For 8 crystals that contain chromium, the bulk modulus, transverse speed of sound, Poisson's ratio and formation energy were computed with SevenNet-l3i5 in SevenNet. The table shows them.

| crystal | structure | bulk modulus (GPa) | transverse speed of sound (km/s) | Poisson's ratio | formation energy (eV/atom) |
|---|---|---|---|---|---|
| ZrCrN2 | P4/mmm | 227.3 | 3.65 | 0.33 | -0.961 |
| CrCoNi2B4 | Pm | 260.7 | 3.54 | 0.35 | -0.333 |
| Mn2CrGaN | P4/mmm | 188.0 | 3.48 | 0.29 | -0.364 |
| CrWSi4 | C2/m | 209.1 | 3.34 | 0.33 | -0.337 |
| Ti2Cr2C3 | C2/m | 183.2 | 4.04 | 0.29 | -0.558 |
| NbCrCN | P4/mmm | 261.0 | 4.12 | 0.30 | -0.348 |
| CrH2 | fluorite | 215.1 | 3.66 | 0.35 | 0.048 |
| Zn13Cr | C2/m | 79.7 | 1.71 | 0.38 | -0.010 |

On the whole, the Poisson's ratio is higher where the formation energy is higher. Not every pair follows the tendency. Mn2CrGaN has a higher formation energy than ZrCrN2 (-0.364 eV/atom against -0.961 eV/atom), yet its Poisson's ratio of 0.29 is lower than the 0.33 of ZrCrN2. Averaged over the 3 crystals that contain nitrogen, the formation energy is -0.558 eV/atom, against -0.238 eV/atom for the rest.